**Films that contain copper: minimum direct gap, ionisation energy and electron affinity**

This update covers 10 films that contain copper, with the minimum direct gap, ionisation energy and electron affinity of each calculated with r2SCAN in the unnamed plane-wave code. The crystal structures were relaxed beforehand with PBEsol.

| crystal | crystal structure | film | minimum direct gap (eV) | ionisation energy (eV) | electron affinity (eV) |
|---|---|---|---|---|---|
| TiCdCu2S4(100) | I-42m | 5.4 Å | 1.72 | 6.122 | 4.621 |
| GaCuSe2(110) | I-42d | 9.8 Å | 1.38 | 5.309 | 3.948 |
| In2CuAgS4(100) | I-4 | 11.2 Å | 1.29 | 5.253 | 4.025 |
| InCuO2(11-20) | R3m | 3.4 Å | 1.11 | 5.141 | 4.170 |
| InCuSe2(11-20) | R3m | 8.2 Å | 0.53 | 4.912 | 4.379 |
| Cu2O(111) | Pn-3m | 7.3 Å | 0.81 | 4.863 | 4.056 |
| CuBiS2(100) | Pnma | 15.4 Å | 0.65 | 4.525 | 4.170 |
| AlIn2Cu3O6(010) | C2/m | 9.5 Å | 0.51 | 4.093 | 3.597 |
| Hf2CoCuGe2(11-20) | R3m | 4.1 Å | 0.22 | 4.050 | 3.839 |
| CuBiTeO(100) | P4/nmm | 8.0 Å | 0.45 | 3.859 | 3.616 |

As a rough rule here, the larger the minimum direct gap, the higher the ionisation energy. Compare Cu2O(111) with InCuSe2(11-20). The minimum direct gap is larger for Cu2O(111) (0.81 eV against 0.53 eV), but the ionisation energy of Cu2O(111) is lower (4.863 eV against 4.912 eV). None of the other crystals reaches the minimum direct gap of TiCdCu2S4(100), which is 1.72 eV, and none goes below that of Hf2CoCuGe2(11-20), which is 0.22 eV. For the 3 crystals that contain sulfur, the minimum direct gap comes to 1.22 eV on average, against 0.72 eV for the remaining ones.